## Poisson's ratio, Young's modulus and band gap of crystals that contain sulfur

Here we look at 13 crystals that contain sulfur. For each one, the Poisson's ratio, Young's modulus and band gap were calculated with WC, using SIESTA.

| crystal | structure | Poisson's ratio | Young's modulus (GPa) | band gap (eV) |
|---|---|---|---|---|
| InAgS2 | I-42d | 0.399 | 39.9 | 0.340 |
| InTlAg2S4 | I-4 | 0.398 | 38.3 | 0.000 |
| Hg3TeS2 | I-4m2 | 0.388 | 39.1 | 0.000 |
| Cd3TeS2 | I-4m2 | 0.380 | 39.4 | 0.583 |
| InAgSeS | R3m | 0.354 | 68.5 | 0.000 |
| Zn3TeS2 | I-4m2 | 0.330 | 66.7 | 1.167 |
| Zn4TeSe2S | Pmm2 | 0.324 | 65.7 | 0.935 |
| AlInS3 | R3c | 0.304 | 102.7 | 1.440 |
| Pb2SeS | R-3m | 0.273 | 82.7 | 0.329 |
| Pb4SeS3 | Pm-3m | 0.268 | 83.2 | 0.288 |
| SrS2 | I4/mcm | 0.264 | 78.9 | 1.065 |
| KYS2 | R-3m | 0.233 | 75.0 | 2.138 |
| Li8SeS3 | Pm-3m | 0.185 | 70.0 | 3.028 |

Of the crystals in the table, InAgS2 has the highest Poisson's ratio, at 0.399, and Li8SeS3 has the lowest, at 0.185. In most cases, a crystal whose Young's modulus is higher has a lower Poisson's ratio.

Not every pair follows this. The Poisson's ratio of AlInS3 (0.304) is higher than that of Li8SeS3 (0.185), even though AlInS3 has a higher Young's modulus, 102.7 GPa against 70.0 GPa. For Zn3TeS2 0.330, Cd3TeS2 0.380, Hg3TeS2 0.388, where a single element moves down its group, the Poisson's ratio rises steadily from one crystal to the next. If we pick out the 3 crystals that contain silver, their average Poisson's ratio is 0.384. For the others, it is 0.295.

A calculation like this says nothing about whether all of these crystals can be made. Some exist only on paper.